Table of computed density and volume per atom for crystals of space group P-6m2

We compute the density and volume per atom of 14 crystals of space group P-6m2 with PET-MAD-S 1.6, using UPET, and collect the results in the table below. Unlike the other columns, the mean atomic mass is not a calculated result. It follows from the formula alone.

\begin{tabular}{lrrr}
\hline
crystal & density (g/cm³) & mean atomic mass (u) & volume per atom (Å³) \\
\hline
Cs3IBr2 & 3.680 & 114 & 51.54 \\
HfWC2 & 12.165 & 97 & 13.18 \\
SiSn3 & 5.091 & 96 & 31.33 \\
BaP & 4.226 & 84 & 33.07 \\
TiNb & 6.449 & 70 & 18.12 \\
WMo2N3 & 11.430 & 70 & 10.12 \\
W2Mo5N7 & 11.095 & 68 & 10.11 \\
TiTaN2 & 10.626 & 64 & 10.03 \\
Zr2NbN3 & 7.381 & 53 & 11.90 \\
Y2AlP3 & 3.900 & 50 & 21.13 \\
TiTaAl6 & 5.199 & 49 & 15.60 \\
Sc3InN4 & 4.645 & 38 & 13.66 \\
Na6TeC & 2.305 & 35 & 25.00 \\
LiScS2 & 2.302 & 29 & 20.92 \\
\hline
\end{tabular}

With 51.54 Å³, Cs3IBr2 reaches the largest volume per atom of the set. TiTaN2 marks the other end with 10.03 Å³. A larger volume per atom mostly goes with a lower density in this set. One exception is BaP: its volume per atom is larger than that of LiScS2 (33.07 Å³ against 20.92 Å³), yet its density is higher (4.226 g/cm³ against 2.302 g/cm³). BaP takes up more volume per atom than LiScS2 yet has the higher density. The reason is the mean atomic mass, 84 u for BaP against 29 u for LiScS2, because density is this mass divided by the volume per atom. HfWC2 and TiTaN2 form another exception. HfWC2 has the larger volume per atom (13.18 Å³ versus 10.03 Å³), yet its density is higher (12.165 g/cm³ versus 10.626 g/cm³). The higher density of HfWC2 compared with TiTaN2, despite its larger volume per atom, follows from its heavier atoms: the mean atomic mass is 97 u for HfWC2 and 64 u for TiTaN2. Density is mean atomic mass over volume per atom. We split the table into the 5 crystals that contain nitrogen and the others. Their mean volume per atom is 11.16 Å³ and 25.54 Å³, respectively.